Here we look at 12 crystals that contain oxygen. Their effective electron mass, band gap and effective hole mass, as listed below, are results of calculations with LAK, performed in VASP. The crystal structures used here had previously been relaxed with r2SCAN.

<table>
<tr><th>crystal</th><th>electron mass (mₑ)</th><th>band gap (eV)</th><th>hole mass (mₑ)</th></tr>
<tr><td>Mg2PbS3O12 (P6_3/m)</td><td>1.500</td><td>4.813</td><td>2.50</td></tr>
<tr><td>MoPb2O5 (C2/m)</td><td>1.043</td><td>3.084</td><td>2.01</td></tr>
<tr><td>ZrHf3O8 (Immm)</td><td>0.899</td><td>4.402</td><td>1.95</td></tr>
<tr><td>TaNbAg2O6 (R-3)</td><td>0.497</td><td>2.029</td><td>1.80</td></tr>
<tr><td>TaNbAg2O6 (R32)</td><td>0.510</td><td>2.007</td><td>1.80</td></tr>
<tr><td>Si2GeSnO8 (Pm)</td><td>0.364</td><td>3.538</td><td>1.41</td></tr>
<tr><td>Ca3HfTiO7 (I4mm)</td><td>0.746</td><td>2.326</td><td>1.38</td></tr>
<tr><td>MgSc2PbO6 (Imm2)</td><td>0.471</td><td>0.994</td><td>1.26</td></tr>
<tr><td>Ba3In2S3O3 (Imm2)</td><td>0.432</td><td>1.214</td><td>1.13</td></tr>
<tr><td>Mg2Zn5CdO8 (Cm)</td><td>0.258</td><td>1.524</td><td>0.97</td></tr>
<tr><td>La2LuAl3O9 (Cmmm)</td><td>0.528</td><td>3.992</td><td>0.90</td></tr>
<tr><td>Hf2Pb3O7 (I4/mmm)</td><td>0.438</td><td>2.689</td><td>0.60</td></tr>
</table>

The effective hole mass ranges from 0.60 mₑ for Hf2Pb3O7 to 2.50 mₑ for Mg2PbS3O12. Broadly speaking, the effective electron mass increases with the effective hole mass in this set, so that a larger effective hole mass generally means a larger effective electron mass. Not every crystal fits this picture. For Si2GeSnO8 the effective hole mass is 1.41 mₑ, which is larger than the 0.90 mₑ of La2LuAl3O9, but for La2LuAl3O9 the effective electron mass is 0.528 mₑ, and that of Si2GeSnO8, 0.364 mₑ, is smaller.